Volume per atom and Young's modulus of crystals that contain manganese

We calculated the volume per atom and Young's modulus of 11 crystals that contain manganese with PET-OMat-S, using UPET. The results are summarized in the table.

| crystal | volume per atom (Å³) | Young's modulus (GPa) |
|---|---|---|
| MnFe3 (Pmm2) | 10.200 | 343 |
| Mn3FeCo12 (P4/mmm) | 10.226 | 334 |
| Mn2Co2N (Cmmm) | 10.234 | 228 |
| MnCo (P4/mmm) | 10.669 | 290 |
| Mn5Fe4Co6Ni (Fmmm) | 10.951 | 248 |
| MnFe2Ni9 (P4/mmm) | 11.105 | 237 |
| MnFe2Ni3 (P4/mmm) | 11.306 | 198 |
| Mn2CdNi (P4/mmm) | 14.861 | 113 |
| Mn3Rh3Sn2 (P4mm) | 15.503 | 132 |
| LaMnCo (Imma) | 17.528 | 55 |
| MnPdS2 (Pmm2) | 19.299 | 34 |

On the whole, the volume per atom and the Young's modulus move in opposite directions: a larger volume per atom mostly goes with a lower Young's modulus. One exception is Mn5Fe4Co6Ni. Its volume per atom of 10.951 Å³ is larger than the 10.234 Å³ of Mn2Co2N, but its Young's modulus, 248 GPa, is higher than that of Mn2Co2N, 228 GPa. At 19.299 Å³, the volume per atom of MnPdS2 is the largest in the set. At the other end is MnFe3, with 10.200 Å³. Of the crystals listed, 5 contain iron. Their mean volume per atom is 10.758 Å³, compared with 14.682 Å³ for the others.